# Crystals of four elements: calculated volume per atom and density

Using VASP with r2SCAN+D4, we obtained the volume per atom and density of 15 crystals of four elements, listed below.

```
crystal      structure  volume per atom (Å³)  density (g/cm³)
Al4Te2SeS         P3m1                  27.4            3.597
In4SbAs2P          R3m                  29.1            5.433
GaInAg2Te4        Fmm2                  31.8            5.937
GaSb3Te2S4          Cm                  26.4            5.148
CsKH2F4           I422                  16.0            3.239
Mg3Cd3Te5Se         Cm                  32.9            4.734
ZnCdI2Br2         Pmm2                  34.7            4.714
GaBAsP            P3m1                  16.7            4.632
LiAl2AgO4        P-6m2                  10.3            4.708
Mg2GaAgSe4      Pmn2_1                  25.3            4.447
CsCaIBr2          Pmma                  40.0            3.819
AlGa3BiAs3        Amm2                  24.7            5.639
MgZn2In2O6         R3m                  12.6            5.738
Al2GaInSb4       P-4m2                  30.4            4.960
GaInTeSe            Pm                  30.1            5.388
```

Across these crystals, the density gives little guide to the volume per atom. We obtain the density as mean atomic mass over volume per atom, in u/Å³, and convert to g/cm³ with a factor of 1.6605. A similar density does not mean a similar volume per atom: ZnCdI2Br2 and LiAl2AgO4 have 4.714 g/cm³ and 4.708 g/cm³, but 34.7 Å³ and 10.3 Å³.